## On the elastic constant C33, elastic constant C44 and Young's modulus of crystals of three elements

The elastic constant C33, elastic constant C44 and Young's modulus of 18 crystals of three elements were calculated with MACE-MPA-0 by means of MACE. The values are reported in the table below.

```
crystal   structure  C33 (GPa)  C44 (GPa)  Young's modulus (GPa)
Hf4WC5         R-3m     569.05        224                 500.60
TaW4C5        P-6m2     834.01        181                 560.35
Zr5Al2C3       R-3m     294.85        101                 244.74
GaNi7P2      I4/mmm     249.33         93                 191.90
HfWN2         P-6m2     364.01         82                 242.87
FeNiO2       P4/mmm     275.69         80                 186.94
TaCrCo         P3m1     314.87         61                 159.65
Hf3Sn3N8       R-3m     274.23         60                 200.13
Ga3In2N5        R3m     286.27         51                 163.60
SrTiO3          R3m     237.04         44                 163.92
NbVC           P3m1     362.69         44                 186.20
CdAs2O6       P-31m     168.89         39                 156.28
TaSnC2        P-4m2     136.11         39                  96.61
Al6AsP5        P3m1     174.83         37                 111.33
Cu3AuSn4      P-3m1     122.50         29                  59.81
Pt2NCl        P-4m2     232.61         16                  49.56
GePb3C2        P3m1      80.52         14                  44.92
Mg5Te4Se        R3m      65.74         11                  34.89
```

The highest Young's modulus in the table is found for TaW4C5 (560.35 GPa), and the lowest Young's modulus for Mg5Te4Se (34.89 GPa). Crystals with a higher Young's modulus tend to have a higher elastic constant C44 as well.

An exception is provided by NbVC and TaCrCo. The Young's modulus is higher for NbVC, at 186.20 GPa compared with 159.65 GPa, yet the elastic constant C44 of NbVC is lower, at 44 GPa compared with 61 GPa. Averaged over the 3 crystals that contain tungsten, the Young's modulus amounts to 434.61 GPa. For the rest of the table the corresponding mean is 136.70 GPa.